# Results for crystals that contain nitrogen: band gaps

For 18 crystals that contain nitrogen, the band gaps were calculated with PBE, using FLEUR. The results are given in the table below. All calculations used structures that had been relaxed beforehand with PBEsol. The mean atomic mass column follows from the chemical formula and does not depend on the calculations.

```
crystal    structure  mean atomic mass (u)  band gap (eV)
TaN         wurtzite                    97          0.000
LiPbN       P4_2/mmc                    76          0.000
BC2N          P222_1                    12          2.147
ScAl2GaN4         Pm                    28          3.061
AlBPN           P3m1                    21          1.270
HfTi3N4         Cmmm                    47          0.000
Al2InN3        I-4m2                    35          1.777
Al5InN6         P3m1                    28          1.514
RuMoCN         P-6m2                    56          0.000
AlN          WC type                    20          0.157
Zr6NbN7         R-3m                    53          0.000
WN            P6_3mc                    99          0.000
In2PN           R-3m                    69          0.000
Al2GaInN4        I-4                    37          2.105
TaV2N3         P-3m1                    54          0.000
Sc3AlInN5       I4mm                    35          0.369
Sc4InN5       I4/mmm                    36          0.214
GaAlN2           R3m                    31          2.698
```

In most cases, a higher mean atomic mass goes together with a smaller band gap. Comparing Al2GaInN4 with AlN shows an exception. The mean atomic mass of Al2GaInN4 is higher (37 u against 20 u), while its band gap is larger (2.105 eV against 0.157 eV). Splitting the table by whether the crystals contain gallium gives 3 crystals with a mean band gap of 2.621 eV, and a mean of 0.497 eV for the rest.